The table lists the band gaps of 12 crystals that contain zinc, calculated with PBEsol+U in VASP. The crystal structures were relaxed beforehand with r2SCAN, a different method from the one used for these values. The mean atomic mass is determined by the formula and requires no calculation.

```
crystal,structure,band gap (eV),mean atomic mass (u)
ZnGa2O4,spinel,2.73,38.4
MgZn2O3,P3m1,1.74,33.8
Mg2ZnO3,P-3m1,3.45,27.0
CaZn2P2,P-3m1,0.84,46.6
Sc4MnZnSe8,F-43m,0.27,66.6
SrZn2P2,P-3m1,0.81,56.1
ZnCdO2,Pmn2_1,0.36,52.4
ZnCdTe2,Pmn2_1,0.86,108.2
SrCaZn4P4,C2/m,0.82,51.3
ZnGeO3,R3c,2.09,37.2
ZnO,R3m,1.26,40.7
MgZnCdO3,Cm,0.81,41.7
```

The largest and smallest values of the band gap are those of Mg2ZnO3 (3.45 eV) and Sc4MnZnSe8 (0.27 eV). Where the mean atomic mass is higher, the band gap is mostly smaller. ZnCdTe2 and MgZnCdO3 are one exception. ZnCdTe2 has the higher mean atomic mass of the two, 108.2 u compared with 41.7 u, while its band gap, 0.86 eV, is larger than that of MgZnCdO3, 0.81 eV. Another exception concerns ZnGa2O4 and MgZn2O3. The mean atomic mass of ZnGa2O4, 38.4 u, is higher than that of MgZn2O3, 33.8 u, yet the band gap of ZnGa2O4, 2.73 eV, is larger than that of MgZn2O3, 1.74 eV. The 7 crystals in the table that contain oxygen differ in mean band gap from the others: 1.78 eV compared with 0.72 eV.